The table below lists the change in volume per atom and distance to the site's neighbours of 18 point defects in crystals that contain antimony, calculated with PBE in VASP.

| crystal | crystal structure | defect | change in volume (%) | mean distance to neighbours (Å) |
|---|---|---|---|---|
| InAuSb2 | R3m | Sn-doped, cell of 28 atoms | 0.0 | 2.858 |
| Ti3Sb | Pm-3n | 12.5% Cd | 0.1 | 2.939 |
| AlGa2InSb4 | Pm | Pb-doped, cell of 32 atoms | 1.1 | 2.960 |
| AlIn5Sb6 | Cm | 10% Cd | -0.6 | 2.824 |
| In6SbAsP4 | Cm | 25% Se | 5.2 | 2.792 |
| Ga2BiSb | R3m | 25% Te | 1.0 | 2.821 |
| GaFeSb2O6 | R3 | Ge-doped, cell of 30 atoms | -2.5 | 1.900 |
| Ga2SbP | R3m | 25% S | 1.9 | 2.475 |
| CdSnSb2 | R3m | Sc-doped, cell of 28 atoms | -0.5 | 2.907 |
| GaIn5SbP5 | P3m1 | 5% Se | 1.3 | 2.767 |
| Al4In4Sb5As3 | P3m1 | 25% Hg | -0.6 | 2.715 |
| GaInSbP | P3m1 | 11.1% Si, −2.4% biaxial strain in the (0001) plane | 0.5 | 2.506 |
| Sb | C2/m | 6.25% Sn, −1% biaxial strain in the (10-10) plane | -0.7 | 2.969 |
| Nb2BiSbS4 | P-3m1 | Cl-doped, cell of 32 atoms | 0.6 | 2.549 |
| Al3In2Sb5 | R3m | Ge-doped, cell of 30 atoms | -0.4 | 2.755 |
| AlGa2Sb3 | Cm | 8.33% Te | 1.7 | 2.809 |
| Al2Ga3Sb3As2 | R3m | 16.7% Ge | 1.3 | 2.707 |
| AlGaIn2Sb4 | P-42m | 25% Mg | -1.1 | 2.786 |

In this table, the change in volume per atom and the distance to the site's neighbours showed no clear relation to each other. The distance to the site's neighbours was largest for Sb with 6.25% Sn (2.969 Å) and smallest for Ge-doped GaFeSb2O6 (1.900 Å).